Below are calculated values of band gap, minimum optical phonon frequency and maximum zone-centre phonon frequency without LO shift for 15 crystals of space group R-3m that contain sulfur. All calculations used PBE in GPAW.

| crystal | band gap (eV) | min. optical phonon at Γ (cm⁻¹) | max. phonon at Γ, no LO shift (cm⁻¹) |
|---|---|---|---|
| Pb2TeS | 0.6 | 15 | 158.5 |
| Hg2SeS | 0.0 | -111 | 174.1 |
| Sn2SeS | 0.0 | -48 | 174.8 |
| PbSnS2 | 0.0 | -39 | 221.3 |
| GeSnS2 | 0.0 | -91 | 225.6 |
| RbLaS2 | 2.7 | 64 | 234.9 |
| AgBiS2 | 0.5 | 59 | 238.7 |
| KSbS2 | 1.0 | 38 | 246.2 |
| NaBiS2 | 1.4 | 81 | 247.1 |
| AgAsS2 | 0.2 | -38 | 254.7 |
| RbYS2 | 2.4 | 73 | 262.4 |
| KYS2 | 2.4 | 100 | 265.0 |
| KLuS2 | 2.4 | 93 | 273.6 |
| Li4SeS | 3.0 | 111 | 401.3 |
| CuInS2 | 0.8 | 74 | 406.7 |

Most crystals with a larger band gap also show a higher minimum optical phonon frequency. The tendency does not hold for RbLaS2 and NaBiS2. Although RbLaS2 has the larger band gap, 2.7 eV against 1.4 eV, its minimum optical phonon frequency of 64 cm⁻¹ is lower than the 81 cm⁻¹ of NaBiS2. Where the phonon table shows a negative frequency, read it as imaginary. Such a frequency shows that the structure is not stable in this form.